This entry holds the Drude plasma energy and phonon-limited resistivity at 300 K of 12 crystals of space group R-3m, as calculated with r2SCAN in the unnamed plane-wave code.

```
crystal   Drude plasma energy (eV)  resistivity from phonons at 300 K (μΩ cm)
Ti3Mo2                        3.96                                      55.68
HfNiSi4                       3.50                                      33.55
TiNiSi4                       3.25                                      29.76
Hf2Al3Ni                      3.84                                      27.92
ZrNiSi4                       3.29                                      26.43
Sc2AsSe                       4.57                                      19.25
ZrHfN2                        7.87                                      19.00
Ru                            7.68                                      11.71
CuAgSn                        6.41                                      10.41
Li                            6.77                                       9.19
PtIr                          8.59                                       8.80
InCuSn                        7.33                                       8.44
```

The Drude plasma energy is highest for PtIr, with 8.59 eV, and lowest for TiNiSi4, with 3.25 eV. On the whole, the Drude plasma energy falls as the phonon-limited resistivity at 300 K rises: where the phonon-limited resistivity at 300 K is higher, the Drude plasma energy is mostly lower. Compare Ti3Mo2 and ZrNiSi4: phonon-limited resistivity at 300 K 55.68 μΩ cm and 26.43 μΩ cm, Drude plasma energy 3.96 eV and 3.29 eV. Here the crystal with the higher phonon-limited resistivity at 300 K has the higher Drude plasma energy, against the trend. The series TiNiSi4 3.25 eV, ZrNiSi4 3.29 eV, HfNiSi4 3.50 eV shows the Drude plasma energy increasing with each step down the group. Averaged over the 4 crystals that contain nickel, the Drude plasma energy is 3.47 eV. For the rest it is 6.65 eV. Sc2AsSe and ZrHfN2 are almost equal in phonon-limited resistivity at 300 K, at 19.25 μΩ cm and 19.00 μΩ cm, but clearly apart in Drude plasma energy, at 4.57 eV and 7.87 eV.